## Maximum gap near the Fermi level and change in volume per atom for a set of cadmium-doped crystals

Here we look at 9 cadmium-doped crystals. Their maximum gap near the Fermi level and change in volume per atom were calculated in the unnamed plane-wave code with PBEsol, and the table below shows the results.

```json
[
  {"crystal": "BaAl2O4", "crystal structure": "P6_322", "defect": "Cd-doped, cell of 42 atoms", "max. gap near the Fermi level (eV)": 3.40, "change in volume (%)": 2.5},
  {"crystal": "Sc2GaInO6", "crystal structure": "R3", "defect": "Cd-doped, cell of 40 atoms", "max. gap near the Fermi level (eV)": 2.83, "change in volume (%)": 2.4},
  {"crystal": "CuBSe2", "crystal structure": "I-42d", "defect": "Cd-doped, cell of 40 atoms", "max. gap near the Fermi level (eV)": 1.32, "change in volume (%)": 1.9},
  {"crystal": "Al2GaB2N5", "crystal structure": "R3m", "defect": "Cd-doped, cell of 40 atoms", "max. gap near the Fermi level (eV)": 2.06, "change in volume (%)": 1.7},
  {"crystal": "ZnGa2O4", "crystal structure": "spinel", "defect": "Cd-doped, cell of 56 atoms", "max. gap near the Fermi level (eV)": 2.38, "change in volume (%)": 1.3},
  {"crystal": "GaInP2", "crystal structure": "P-4m2", "defect": "Cd-doped, cell of 32 atoms", "max. gap near the Fermi level (eV)": 0.91, "change in volume (%)": 1.1},
  {"crystal": "ZnSe", "crystal structure": "zinc blende", "defect": "Cd-doped, cell of 54 atoms", "max. gap near the Fermi level (eV)": 1.19, "change in volume (%)": 0.9},
  {"crystal": "AlIn3P4", "crystal structure": "P-42m", "defect": "Cd-doped, −2.4% biaxial strain in the (001) plane, cell of 32 atoms", "max. gap near the Fermi level (eV)": 1.05, "change in volume (%)": 0.9},
  {"crystal": "Sc2S3", "crystal structure": "Fddd", "defect": "Cd-doped, cell of 40 atoms", "max. gap near the Fermi level (eV)": 0.93, "change in volume (%)": 0.3}
]
```

The maximum gap near the Fermi level ranges from 0.91 eV for Cd-doped GaInP2 up to 3.40 eV for Cd-doped BaAl2O4. Crystals with a larger change in volume per atom tend to have a larger maximum gap near the Fermi level as well. Not every pair follows the trend. Compare Cd-doped CuBSe2 and Cd-doped ZnGa2O4: the change in volume per atom is 1.9 % for Cd-doped CuBSe2 and 1.3 % for Cd-doped ZnGa2O4, while the maximum gap near the Fermi level is 1.32 eV and 2.38 eV, so here the maximum gap near the Fermi level is smaller for the crystal whose change in volume per atom is larger. The 3 crystals that contain oxygen have a mean maximum gap near the Fermi level of 2.87 eV, while the others average 1.24 eV.